I ran r2SCAN calculations in GPAW for 12 films that contain sulfur. The table gives their electron affinity and minimum direct gap.

| crystal | crystal structure | film | electron affinity (eV) | minimum direct gap (eV) |
|---|---|---|---|---|
| K2S(111) | antifluorite | 17.2 Å | 0.741 | 2.662 |
| Na4SeS(101) | P4/mmm | 7.7 Å | 1.395 | 2.768 |
| BaSnS2(010) | P2_1/c | 6.2 Å | 1.623 | 2.508 |
| Sr2SeS(110) | P4/mmm | 6.2 Å | 1.667 | 3.130 |
| RbYS2(11-20) | R-3m | 6.1 Å | 2.114 | 2.177 |
| ZnS(110) | zinc blende | 7.6 Å | 3.289 | 3.023 |
| GaInTeS2(010) | Imm2 | 15.0 Å | 3.394 | 2.162 |
| TlS(101) | I4/mcm | 5.1 Å | 3.452 | 1.748 |
| Zn2CdSeS2(100) | I-4m2 | 5.9 Å | 3.688 | 2.249 |
| Pb2TeS(11-20) | R-3m | 10.9 Å | 4.159 | 0.543 |
| SnS2(001) | Fd-3m | 10.5 Å | 4.987 | 1.223 |
| HgS(10-10) | wurtzite | 10.8 Å | 5.007 | 0.754 |

Crystals with a larger minimum direct gap mostly have a smaller electron affinity. It is a tendency, not a strict rule. Compare Sr2SeS(110) with K2S(111). Sr2SeS(110) has the larger minimum direct gap of the two, 3.130 eV against 2.662 eV. Its electron affinity is still larger, 1.667 eV against 0.741 eV. ZnS(110) and BaSnS2(010) form a further exception. ZnS(110) has 3.023 eV for its minimum direct gap and BaSnS2(010) has 2.508 eV, so the minimum direct gap of ZnS(110) is larger. Even so, ZnS(110) has an electron affinity of 3.289 eV, which is larger than the 1.623 eV of BaSnS2(010).